### Results for crystals of three elements, maximum atomic spin moment, degree of spin polarisation near the Fermi level and density of states near the Fermi level

This table covers 10 crystals of three elements. For each, the maximum atomic spin moment, degree of spin polarisation near the Fermi level and density of states near the Fermi level were computed with PBE. FLEUR MaX-R8.1 was used. For the structures, an earlier relaxation with PBEsol was used.

| crystal | structure | max. spin moment of an atom (μB) | degree of spin polarisation (%) | DOS within 0.2 eV of the Fermi level (states/eV per atom) |
|---|---|---|---|---|
| CoNi2Cu | P2/m | 1.673 | 72 | 1.285 |
| Co3Ni3Pd | R3 | 1.761 | 71 | 1.030 |
| FeNi2Pt | P2/m | 2.811 | 64 | 1.024 |
| Co3PdPt3 | R3 | 1.908 | 55 | 1.009 |
| FeNi2Au | Pmma | 2.929 | 65 | 0.943 |
| Mn2Ni3Pt3 | Pmmm | 3.368 | 16 | 0.926 |
| Co3NiSi2 | Amm2 | 0.790 | 30 | 0.877 |
| Co3Pt2Re3 | Amm2 | 1.423 | 10 | 0.847 |
| Fe3Co3Pd | R3 | 2.649 | 59 | 0.829 |
| BaMn2As2 | I4/mmm | 1.843 | 16 | 0.706 |

- The density of states near the Fermi level ranges from 0.706 states/eV per atom for BaMn2As2 to 1.285 states/eV per atom for CoNi2Cu.
- A tendency is seen between degree of spin polarisation near the Fermi level and density of states near the Fermi level. Where the degree of spin polarisation near the Fermi level is higher, the density of states near the Fermi level is mostly higher too.
- One exception is Fe3Co3Pd compared with Mn2Ni3Pt3: Fe3Co3Pd has the higher degree of spin polarisation near the Fermi level of the two (59 % against 16 %), yet its density of states near the Fermi level is lower (0.829 states/eV per atom against 0.926 states/eV per atom).
- The crystals that contain nickel number 6. A mean density of states near the Fermi level of 1.014 states/eV per atom is found for them, against 0.848 states/eV per atom for the rest.